**Computed substitution energy, density of states near the Fermi level and distance to the site's neighbours for a set of zinc-doped crystals**

For each of 20 zinc-doped crystals, the substitution energy, density of states near the Fermi level and distance to the site's neighbours given in the table were obtained from HSE06 calculations carried out with the unnamed code.

| crystal | crystal structure | defect | substitution energy (eV) | DOS within 0.4 eV of the Fermi level (states/eV per atom) | mean distance to neighbours (Å) |
|---|---|---|---|---|---|
| CdSe | rock salt | Zn-doped, cell of 32 atoms | 0.14 | 0.09 | 2.820 |
| CoPtO2 | R-3m | Zn-doped, cell of 28 atoms | 0.91 | 0.09 | 2.009 |
| Cu2GeS3 | Imm2 | Zn-doped, cell of 30 atoms | -0.22 | 0.09 | 2.356 |
| AlCo | CsCl type | Zn-doped, cell of 32 atoms | 1.11 | 0.15 | 2.462 |
| AlCuPt2 | P4/mmm | Zn-doped, cell of 32 atoms | 1.23 | 0.18 | 2.716 |
| AlGa8Ni6 | R-3 | Zn-doped, cell of 30 atoms | 0.47 | 0.22 | 2.452 |
| TaC | rock salt | Zn-doped, cell of 54 atoms | 3.66 | 0.23 | 2.250 |
| BaMgAgGe2 | I-4m2 | Zn-doped, cell of 45 atoms | 0.60 | 0.24 | 2.750 |
| CuAu | P4/mmm | Zn-doped, cell of 32 atoms | -0.35 | 0.24 | 2.779 |
| Ti5Al2C3 | R-3m | Zn-doped, cell of 40 atoms | 0.76 | 0.27 | 2.969 |
| TiAlCu2 | Heusler | Zn-doped, cell of 32 atoms | 0.46 | 0.31 | 2.601 |
| IrO2 | rutile | Zn-doped, cell of 24 atoms | -0.16 | 0.32 | 2.032 |
| Nb2GaC | P6_3/mmc | Zn-doped, cell of 32 atoms | 0.64 | 0.32 | 2.982 |
| NiCuPd4Sn2 | Pmmm | Zn-doped, cell of 32 atoms | 0.11 | 0.34 | 2.767 |
| HfCo4Ge6 | I-42m | Zn-doped, cell of 33 atoms | -0.11 | 0.35 | 2.412 |
| TiAl3 | Cu3Au type | Zn-doped, cell of 32 atoms | -0.14 | 0.42 | 2.791 |
| Nb4Al3 | P6/mmm | Zn-doped, cell of 28 atoms | 0.29 | 0.59 | 2.802 |
| Ti10Ga6C | P-31m | Zn-doped, cell of 51 atoms | 1.18 | 0.60 | 2.834 |
| Ru | hcp | Zn-doped, cell of 36 atoms | 0.55 | 0.63 | 2.692 |
| Ti | hcp | Zn-doped, cell of 36 atoms | -0.15 | 0.66 | 2.873 |

The substitution energy ranges from -0.35 eV for Zn-doped CuAu to 3.66 eV for Zn-doped TaC. Within this set, the density of states near the Fermi level offers no reliable guide to the substitution energy. Only neutral defects are considered, and the energies refer to exchange of atoms with the pure elements.